The degree of spin polarisation near the Fermi level and formation energy of crystals that contain iridium

Below are calculated values for 18 crystals that contain iridium. The table gives the degree of spin polarisation near the Fermi level and formation energy, computed with PBEsol in Quantum ESPRESSO. The mean atomic mass column is not computed. It is fixed by the chemical formula.

| crystal | structure | degree of spin polarisation (%) | mean atomic mass (u) | formation energy (eV/atom) |
|---|---|---|---|---|
| Li3IrN | Pm-3m | 54.7 | 45.4 | 0.482 |
| Ni2Cu2Ir | I4/mmm | 49.2 | 87.3 | 0.145 |
| Co4NiCu2Ir | P2/m | 61.1 | 76.7 | 0.143 |
| Co3Ir | P4/mmm | 23.3 | 92.3 | 0.079 |
| Co4Ir | I4/mmm | 36.2 | 85.6 | 0.074 |
| NbCo2Ir | Heusler | 65.4 | 100.7 | −0.011 |
| MnFeNi5Ir | Pmm2 | 7.0 | 74.6 | −0.071 |
| Co2IrMo | P4/mmm | 10.4 | 101.5 | −0.096 |
| MnIr5 | Cmmm | 26.3 | 169.3 | −0.104 |
| Ir2SiGe | Heusler | 13.5 | 121.3 | −0.140 |
| AlCoIr2 | P3m1 | 12.8 | 117.6 | −0.145 |
| NbCo4Ir2W | Amm2 | 5.9 | 112.1 | −0.254 |
| Ti4FeCuIr2 | R-3m | 29.6 | 86.9 | −0.587 |
| Co3IrSi4 | Pm | 17.5 | 60.2 | −0.629 |
| Al5CoCuIrRu2 | Pm | 1.0 | 65.2 | −0.646 |
| Al4Co2NiIr | Pmm2 | 2.9 | 59.6 | −0.666 |
| Al3CoNiIr | P3m1 | 2.5 | 65.1 | −0.688 |
| Al5CoCuPt2Ir | Pm | 3.4 | 84.0 | −0.719 |

The degree of spin polarisation near the Fermi level is highest for NbCo2Ir (65.4 %) and lowest for Al5CoCuIrRu2 (1.0 %). In general, a higher degree of spin polarisation near the Fermi level goes with a higher formation energy. Ti4FeCuIr2 and MnFeNi5Ir break the tendency. With 29.6 %, Ti4FeCuIr2 has a higher degree of spin polarisation near the Fermi level than MnFeNi5Ir, which has 7.0 %. Yet the formation energy of Ti4FeCuIr2, −0.587 eV/atom, is lower than that of MnFeNi5Ir, −0.071 eV/atom. NbCo2Ir and Ni2Cu2Ir form one more exception. The degree of spin polarisation near the Fermi level is higher for NbCo2Ir (65.4 %) than for Ni2Cu2Ir (49.2 %). The formation energy, however, is lower for NbCo2Ir. It is −0.011 eV/atom, compared with 0.145 eV/atom for Ni2Cu2Ir. Of the crystals in the table, 5 contain aluminium. They average 4.5 % in degree of spin polarisation near the Fermi level. The remaining crystals average 30.8 %.